The band gaps given here for 12 crystals that contain lanthanum are computed values. They come from PW91 calculations carried out with PySCF. The geometries used here come from an earlier relaxation with PBE. The column for mean atomic mass needs no calculation. The formula of each crystal determines it.

\begin{tabular}{lrr}
\hline
crystal & mean atomic mass (u) & band gap (eV) \\
\hline
LaTaTe (P4/nmm) & 149 & 0.000 \\
LaO (rock salt) & 77 & 0.000 \\
La4Sb3 (I-43d) & 132 & 0.000 \\
LaRu2P2 (I4/mmm) & 81 & 0.000 \\
LaPt2SiGe (P4/nmm) & 126 & 0.000 \\
LaCuSO (P-6m2) & 63 & 0.227 \\
La2O3 (P6/mmm) & 65 & 1.541 \\
LaAl2BiO6 (P4/mmm) & 50 & 2.730 \\
La2O3 (P-3m1) & 65 & 3.839 \\
La3LuO6 (R-3) & 69 & 3.880 \\
La6LuYO12 (R-3) & 64 & 3.908 \\
La3YO6 (R-3) & 60 & 4.002 \\
\hline
\end{tabular}

The mean atomic mass of La2O3 (P6/mmm) (65 u) is close to that of La6LuYO12 (64 u). The band gap, however, is 1.541 eV for La2O3 (P6/mmm) and 3.908 eV for La6LuYO12. There is an inverse tendency between mean atomic mass and band gap. Crystals with a higher mean atomic mass mostly show a smaller band gap. Compare La3LuO6 with LaCuSO. The mean atomic mass is 69 u for La3LuO6 and 63 u for LaCuSO. The band gap, however, is 3.880 eV for La3LuO6 and 0.227 eV for LaCuSO, so that of La3LuO6 is larger. La6LuYO12 and LaAl2BiO6 likewise depart from the tendency. Of the two, La6LuYO12 has the higher mean atomic mass (64 u against 50 u). Its band gap (3.908 eV) is still larger than that of LaAl2BiO6 (2.730 eV). The mean band gap is 2.516 eV for the 8 crystals that contain oxygen. It is 0.000 eV for all other crystals listed. These calculations say nothing about whether all the crystals can be made. A few of them exist only on paper.